## Volume per atom, density and density of states near the Fermi level of crystals that contain nitrogen

This page collects calculated volume per atom, density and density of states near the Fermi level for 11 crystals that contain nitrogen. The calculations were carried out in VASP at the PBE level. The mean atomic mass is not a calculated result but follows from the formula.

```
crystal	volume per atom (Å³)	density (g/cm³)	mean atomic mass (u)	DOS within 0.2 eV of the Fermi level (states/eV per atom)
Ga2B3Sb2N3 (Cm)	13.577	5.59	45.74	0.175
B5Sb3N2 (Imm2)	12.732	5.83	44.73	0.108
NbBrN (Cmmm)	17.510	5.91	62.27	0.499
Ti4NbN5 (Immm)	9.849	5.98	35.44	0.455
Zr2NbCN2 (P3m1)	11.907	7.33	52.56	0.333
Nb3MoN4 (P-6m2)	10.750	8.32	53.84	0.280
Ta2Nb3N5 (R-3m)	10.807	10.92	71.07	0.462
Hf2NbMoN4 (P3m1)	11.282	11.07	75.23	0.483
Hf2TiN3 (Immm)	11.079	11.16	74.48	0.388
HfTaVN3 (P3m1)	10.448	11.98	75.40	0.601
RuW3N4 (P3m1)	11.781	12.48	88.58	0.637
```

For RuW3N4, a density of states near the Fermi level of 0.637 states/eV per atom is calculated, which is the highest in the table. The lowest density of states near the Fermi level is that of B5Sb3N2, 0.108 states/eV per atom. A tendency can be seen for the mean atomic mass to be higher in crystals whose density of states near the Fermi level is higher. This does not hold for every pair. Ti4NbN5 has a higher density of states near the Fermi level than Nb3MoN4 (0.455 states/eV per atom against 0.280 states/eV per atom), but a lower mean atomic mass (35.44 u against 53.84 u). Another exception is given by NbBrN and Hf2TiN3. The higher density of states near the Fermi level is found for NbBrN (0.499 states/eV per atom against 0.388 states/eV per atom), but its mean atomic mass of 62.27 u is lower than the 74.48 u of Hf2TiN3.